For 15 crystals that contain silver, the density and bulk modulus were calculated with PBE. The calculations were done in the unnamed code. The table shows the results.

| crystal | structure | density (g/cm³) | bulk modulus (GPa) |
|---|---|---|---|
| Ag3Sb | Cu3Au type | 9.335 | 80 |
| InNiCuAg | P4/mmm | 9.296 | 112 |
| Cu2AgSn | P4/mmm | 9.030 | 97 |
| CaZrAg2Pb2 | P-62m | 8.658 | 62 |
| MgTiTlAg | F-43m | 8.111 | 76 |
| CaCdAg4I2N2 | I4/mmm | 7.001 | 62 |
| Cd2AgCCl | Imma | 6.651 | 69 |
| ScAg | CsCl type | 6.250 | 81 |
| TaAgS3 | R3c | 6.187 | 68 |
| Ag2S | Cmcm | 6.056 | 26 |
| Ag2ReTcO8 | I-4 | 5.856 | 29 |
| CuAg3SO | R3m | 5.851 | 58 |
| AgInTe2 | I-42d | 5.660 | 37 |
| NbAg3Se4 | P-43m | 4.977 | 21 |
| InAgS2 | I-42d | 4.715 | 52 |

The density ranges from 4.715 g/cm³ for InAgS2 to 9.335 g/cm³ for Ag3Sb. The bulk modulus and the density seem to rise together. There may be exceptions to this. Comparing ScAg and CaZrAg2Pb2 shows an exception. The bulk modulus is higher for ScAg (81 GPa) than for CaZrAg2Pb2 (62 GPa). The density, however, is lower for ScAg (6.250 g/cm³) than for CaZrAg2Pb2 (8.658 g/cm³). InAgS2 and Ag2S also do not follow the tendency. Of the two, InAgS2 has the higher bulk modulus, 52 GPa compared with 26 GPa. Its density, however, is lower. It is 4.715 g/cm³ for InAgS2 and 6.056 g/cm³ for Ag2S. Compare Ag3Sb and ScAg. Their bulk modulus is almost the same, 80 GPa and 81 GPa. Their density is not, with 9.335 g/cm³ for Ag3Sb and 6.250 g/cm³ for ScAg. PBE usually gives volumes slightly larger than measured. So the densities come out slightly too low. These results do not prove that the crystals can be made. Some of the crystals exist only on paper.